The table below lists the elastic constant C12, density, Young's modulus and Debye temperature of 8 crystals that contain magnesium, which we calculate with PET-OMAD-S in UPET.

| crystal | structure | C12 (GPa) | density (g/cm³) | Young's modulus (GPa) | elastic Debye temperature (K) |
|---|---|---|---|---|---|
| MgPb2S3 | P-3m1 | 37.5 | 6.483 | 94.4 | 282.12 |
| MgCuSb | half-Heusler | 50.0 | 5.955 | 93.5 | 305.98 |
| CsMgBi | P4/nmm | 5.3 | 5.437 | 26.1 | 137.90 |
| MgHgS2 | R3m | 48.4 | 5.031 | 42.0 | 203.42 |
| NaMgBi | P4/nmm | 9.2 | 4.958 | 34.5 | 179.86 |
| CsKMgSe2 | P-4m2 | 21.7 | 3.523 | 26.4 | 173.98 |
| Mg4TiN4 | P-43m | 69.9 | 2.989 | 189.4 | 717.41 |
| MgO | wurtzite | 106.2 | 2.813 | 111.1 | 562.15 |

The Debye temperature and the Young's modulus largely go together: a higher Debye temperature usually comes with a higher Young's modulus. An exception is MgCuSb: its Debye temperature of 305.98 K is higher than that of MgPb2S3 (282.12 K), while its Young's modulus of 93.5 GPa is lower than that of MgPb2S3 (94.4 GPa). The Young's modulus ranges from 26.1 GPa for CsMgBi to 189.4 GPa for Mg4TiN4.